The table below lists the maximum zone-centre phonon frequency without LO shift, density, minimum optical phonon frequency and lattice parameter a of 7 crystals with the hcp structure, as calculated with optB88-vdW in CP2K 2026.2.

```
crystal  max. phonon at Γ, no LO shift (cm⁻¹)  density (g/cm³)  min. optical phonon at Γ (cm⁻¹)  a (Å)
Ru                                        254             12.1                           187.38  2.726
Os                                        217             22.2                           163.83  2.753
Ti                                        193              4.6                           124.71  2.920
Al                                        257              2.7                           105.15  2.863
Re                                        111             20.7                            72.95  2.773
Zr                                        159              6.5                            61.93  3.223
Au                                        136             18.2                            33.31  2.911
```

A higher maximum zone-centre phonon frequency without LO shift is usually accompanied by a higher minimum optical phonon frequency in this table. Not every crystal fits. Al has a higher maximum zone-centre phonon frequency without LO shift than Os (257 cm⁻¹ against 217 cm⁻¹), but a lower minimum optical phonon frequency (105.15 cm⁻¹ against 163.83 cm⁻¹). Among the crystals in the table, Al has the highest maximum zone-centre phonon frequency without LO shift, at 257 cm⁻¹, while Re has the lowest, at 111 cm⁻¹. With maximum zone-centre phonon frequencies without LO shift of 254 cm⁻¹ and 257 cm⁻¹, Ru and Al are almost alike in this respect, whereas their minimum optical phonon frequencies, 187.38 cm⁻¹ and 105.15 cm⁻¹, are clearly apart.